### Sheets that contain titanium: density of states near the Fermi level, energy above the bulk, layer spacing and mean nearest-neighbour distance

Density of states near the Fermi level, energy above the bulk, layer spacing and mean nearest-neighbour distance, calculated with LDA in CP2K 2026.2, for 12 sheets that contain titanium. Values are below.

```
crystal        form  DOS within 0.2 eV of the Fermi level (states/eV per atom)  energy above the bulk (J/m²)  layer spacing (Å)  mean nearest-neighbour distance (Å)
TiCdNiTe4  2 layers                                                      0.746                           0.3             13.568                                2.704
TiVMo2Te8  2 layers                                                      0.530                           0.4             13.167                                2.698
ZrTiTe2N   3 layers                                                      0.386                           0.2              9.966                                2.458
ZrTiPTe2   2 layers                                                      0.449                           0.3              9.486                                2.623
TiTe2      2 layers                                                      0.445                           0.3              6.494                                2.728
Ti2Te2C    3 layers                                                      0.948                           0.3              6.447                                2.346
TiTeSe     3 layers                                                      0.399                           0.3              6.259                                2.582
TiSnSe4    2 layers                                                      0.229                           0.2              5.937                                2.557
TiSe2      3 layers                                                      0.297                           0.3              5.892                                2.515
TiMoS4     2 layers                                                      0.555                           0.4              5.761                                2.380
TiSeS      3 layers                                                      0.248                           0.3              5.721                                2.422
TiS2       4 layers                                                      0.206                           0.4              5.459                                2.382
```

Layer spacing and mean nearest-neighbour distance tend to rise together here. There are exceptions. Not all pairs follow. For ZrTiTe2N, layer spacing is 9.966 Å and mean nearest-neighbour distance is 2.458 Å. For TiTeSe, layer spacing is 6.259 Å and mean nearest-neighbour distance is 2.582 Å. So the larger layer spacing comes with the smaller mean nearest-neighbour distance here. For mean nearest-neighbour distance, TiTe2 is at the top with 2.728 Å and Ti2Te2C at the bottom with 2.346 Å.